## A table of single layers with their mean nearest-neighbour distance and work function

Each row is one of 12 single layers. The mean nearest-neighbour distance and work function come from calculations with PBEsol. The program was Quantum ESPRESSO.

| crystal | mean nearest-neighbour distance (Å) | work function (eV) |
|---|---|---|
| Pt2WO6 | 2.00 | 7.1 |
| HfWS4 | 2.44 | 6.1 |
| GaP | 2.45 | 5.6 |
| HfTiSe2S2 | 2.49 | 5.5 |
| ZrTi3Se4S4 | 2.46 | 5.4 |
| V2GeO2 | 1.91 | 5.4 |
| Ga2PBr | 2.44 | 5.4 |
| Ti2Te3S | 2.57 | 5.0 |
| HfTaSe2S2 | 2.51 | 5.0 |
| TaWTe4 | 2.74 | 4.9 |
| HfTeSe | 2.72 | 4.8 |
| MoTeS | 2.52 | 4.4 |

The work function ranges from 4.4 eV for MoTeS to 7.1 eV for Pt2WO6. Here work function and mean nearest-neighbour distance mostly move in opposite directions. A larger work function usually comes with a smaller mean nearest-neighbour distance. Compare GaP and V2GeO2. GaP has the larger work function, 5.6 eV against 5.4 eV. But its mean nearest-neighbour distance, 2.45 Å, is larger than the 1.91 Å of V2GeO2. 4 crystals in the table contain tellurium. Their mean work function is 4.8 eV. The rest average 5.7 eV.